**Calculated electron affinity, maximum atomic spin moment and ionisation energy for films that contain oxygen**

For 19 films that contain oxygen, electron affinity, maximum atomic spin moment and ionisation energy were computed with PBE, using VASP 6.6.1, and are collected below.

| crystal | crystal structure | film | electron affinity (eV) | max. spin moment of an atom (μB) | ionisation energy (eV) |
|---|---|---|---|---|---|
| GdH3O3(0001) | P6_3/m | 9.1 Å | 1.9 | 6.8 | 5.282 |
| KGdSeO(11-20) | R3m | 3.8 Å | 2.6 | 6.8 | 4.686 |
| Gd2O3(0001) | P-3m1 | 11.9 Å | 2.9 | 6.8 | 5.865 |
| MnZnSO(11-20) | P3m1 | 5.5 Å | 3.9 | 4.4 | 4.597 |
| MnZnTeO(11-20) | P3m1 | 3.9 Å | 3.4 | 4.3 | 4.333 |
| CrAuO2(11-20) | R-3m | 6.1 Å | 4.0 | 2.8 | 4.368 |
| NbCrO4(110) | I4_1md | 4.7 Å | 5.0 | 2.7 | 5.859 |
| VCrO4(110) | Cmcm | 13.9 Å | 4.8 | 2.7 | 4.965 |
| Li2CrO3(010) | Cc | 8.4 Å | 4.8 | 2.7 | 4.921 |
| FeSbO4(110) | – | 7 Å, O at the surface | 6.0 | 2.6 | 6.151 |
| MgCoO2(100) | Pmn2_1 | 6.6 Å | 3.9 | 2.5 | 3.947 |
| NaTmO2(001) | I4_1/amd | 5.1 Å | 3.8 | 1.8 | 4.153 |
| NiAs2O6(11-20) | P-31m | 7.3 Å | 6.1 | 1.6 | 6.910 |
| NiWO4(001) | P2/c | 7.4 Å | 6.0 | 1.6 | 6.594 |
| TiNiO3(0001) | R-3 | 9.2 Å | 4.8 | 1.5 | 5.343 |
| Ni2O3(0001) | R-3c | 4.4 Å | 5.1 | 1.3 | 5.423 |
| MgNiO2(11-20) | R-3m | 4.5 Å | 3.8 | 1.2 | 3.904 |
| TiTaO4(010) | Cmmm | 3.4 Å | 5.3 | 0.8 | 5.554 |
| Cu2P2O7(110) | C2/m | 5.2 Å | 6.7 | 0.6 | 7.028 |

The 3 crystals that contain gadolinium have a mean maximum atomic spin moment of 6.8 μB, against 2.2 μB for the rest. There is a general tendency for a larger maximum atomic spin moment to come with a smaller electron affinity. Not every pair follows the tendency. The maximum atomic spin moment of NbCrO4(110) is larger than that of MgNiO2(11-20) (2.7 μB versus 1.2 μB), while its electron affinity of 5.0 eV is larger than the 3.8 eV of MgNiO2(11-20).